The table lists the mean nearest-neighbour distance, minimum direct gap and surface energy of 6 films that contain selenium, which I calculated with r2SCAN+D3(BJ) in the unnamed code.

```
crystal            crystal structure    film  mean nearest-neighbour distance (Å)  minimum direct gap (eV)  surface energy (J/m²)
Ag2SeO4(001)                    Fddd   9.4 Å                               1.8635                      1.3                    0.5
Zn2BeTeSe2(11-20)               P3m1   9.9 Å                               2.3296                      2.5                    0.6
Ag2HgGeSe4(100)                I-42m  11.8 Å                               2.4415                      1.2                    0.5
Ag2SnSeS2(100)                Cmc2_1   6.1 Å                               2.4237                      1.9                    0.3
ZnCd2Se2S(100)                 I-4m2   4.2 Å                               2.4211                      2.3                    0.5
NaAuSe(11-20)               P6_3/mmc   4.4 Å                               2.5414                      1.1                    0.5
```

The largest minimum direct gap I found is that of Zn2BeTeSe2(11-20) (2.5 eV). The smallest minimum direct gap is that of NaAuSe(11-20) (1.1 eV). In general, where the minimum direct gap is larger, the mean nearest-neighbour distance tends to be smaller. Compared with Ag2SeO4(001), ZnCd2Se2S(100) has a larger minimum direct gap (2.3 eV against 1.3 eV) and still a mean nearest-neighbour distance that is larger (2.4211 Å against 1.8635 Å). Taking the 3 crystals that contain silver separately, I get a mean minimum direct gap of 1.5 eV. The other crystals average 2.0 eV.